So far I have finished 18 films that contain cadmium. The table shows their minimum direct gap, ionisation energy and electron affinity, all calculated with HSE06@PBE in GPAW 26.7.0. I did not relax the structures in this step. They come from an earlier relaxation with PBEsol.

```
crystal            crystal structure                    film  minimum direct gap (eV)  ionisation energy (eV)  electron affinity (eV)
SrCdSbF(100)                  P4/nmm                   6.6 Å                      0.6                   3.400                    2.79
Cd4BiPCl2(11-20)                   –  9 Å, Bi at the surface                      1.4                   5.129                    3.78
MgCd2AsP(11-20)                 P3m1                   6.3 Å                      0.6                   5.283                    4.75
ZnCdHgTe3(100)                  Imm2                   4.5 Å                      2.3                   5.548                    3.22
Cd2PbS3(100)                    Imm2                   6.3 Å                      2.5                   5.575                    3.29
CdS2(001)                       Pa-3                   6.3 Å                      2.6                   5.677                    3.48
Cd3Te2S(110)                       –  14 Å, S at the surface                      1.5                   5.756                    4.22
MgCd3S4(010)                  P2_1/m                   7.6 Å                      1.5                   5.815                    4.36
ZnBe2CdTe3Se(010)                 Cm                  10.3 Å                      2.9                   5.921                    3.20
CdPbO2(010)                   P2_1/m                   8.0 Å                      3.3                   6.022                    2.88
CdS(10-10)                  wurtzite                   3.6 Å                      2.9                   6.358                    3.44
Zn2Cd2TeS3(11-20)                  –  8 Å, Te at the surface                      3.1                   6.463                    3.34
Cd2SeS(11-20)                   P3m1                   6.3 Å                      2.7                   6.532                    3.79
CdSbS2Br(010)                   C2/m                   7.8 Å                      2.7                   6.601                    3.94
MgCd2O3(11-20)                  P3m1                   3.4 Å                      3.1                   6.826                    3.70
MgCdSeS(11-20)                  P3m1                   8.3 Å                      3.3                   6.920                    3.66
MgCdS2(11-20)                   P3m1                   4.1 Å                      3.9                   7.166                    3.25
CaCdS2O8(010)                   Amm2                  10.4 Å                      5.7                   8.909                    3.34
```

On the whole, a larger minimum direct gap is mostly found in the crystals whose ionisation energy is higher. I note an exception in CdSbS2Br(010) compared with CdPbO2(010): its ionisation energy is higher (6.601 eV versus 6.022 eV), while its minimum direct gap is smaller (2.7 eV versus 3.3 eV). MgCd3S4(010) and Cd2PbS3(100) break the tendency as well. In my results MgCd3S4(010) has the higher ionisation energy, 5.815 eV against 5.575 eV for Cd2PbS3(100), while its minimum direct gap of 1.5 eV is smaller than the 2.5 eV I obtained for Cd2PbS3(100). The 3 crystals that contain oxygen have a mean minimum direct gap of 4.0 eV, while the others average 2.3 eV.